This entry collects the lattice parameter a, lattice parameter b and band gap of 7 crystals of space group P2/m that contain tellurium. All values come from r2SCAN calculations run in the unnamed plane-wave code.

```
crystal,a (Å),b (Å),band gap (eV)
HgSnPb2Te4,7.81,4.506,0.0
MgSnPb2Te4,7.76,4.490,0.3
ZnSnPb2Te4,7.66,4.440,0.0
BeSnPb2Te4,7.52,4.420,0.0
Li2YSbTe4,7.49,4.340,1.1
Li2YSbTe2Se2,7.22,4.217,0.9
FeRuTe4,5.30,3.961,0.4
```

At 7.81 Å, the lattice parameter a of HgSnPb2Te4 is the largest listed, whereas that of FeRuTe4, at 5.30 Å, is the smallest. Here the lattice parameter a and the lattice parameter b give identical orderings, with no crystal out of place. Averaged over the 4 crystals that contain lead, the lattice parameter a is 7.69 Å, against 6.67 Å for the rest.